# Calculated maximum gap near the Fermi level and maximum atomic spin moment of point defects in crystals that contain yttrium

We calculated the maximum gap near the Fermi level and maximum atomic spin moment of 7 point defects in crystals that contain yttrium with r2SCAN in the unnamed code, and the table summarizes the results.

```
crystal	crystal structure	defect	max. gap near the Fermi level (eV)	max. spin moment of an atom (μB)
LaYGeO5	Pc	N-doped, cell of 32 atoms	2.0	0.57
YS2	C2/m	Zr-doped, cell of 24 atoms	1.7	0.47
YTaSi2O8	I-4m2	Ta-on-Si antisite (site 2 of 2), cell of 36 atoms	3.6	0.14
LaYO3	P-3m1	Ba-doped, cell of 30 atoms	4.0	0.18
YCuO2	R-3m	P-doped, cell of 52 atoms	2.1	0.24
Y2Sc4O9	R3	5.56% N	2.0	0.67
LaYNb2O8	C2	10% Zr	4.0	0.24
```

The maximum atomic spin moment and the maximum gap near the Fermi level tend to move in opposite directions here: a larger maximum atomic spin moment usually comes with a smaller maximum gap near the Fermi level. Compare Y2Sc4O9 with 5.56% N with Zr-doped YS2. Although Y2Sc4O9 with 5.56% N has the larger maximum atomic spin moment (0.67 μB versus 0.47 μB), its maximum gap near the Fermi level of 2.0 eV is larger than the 1.7 eV of Zr-doped YS2.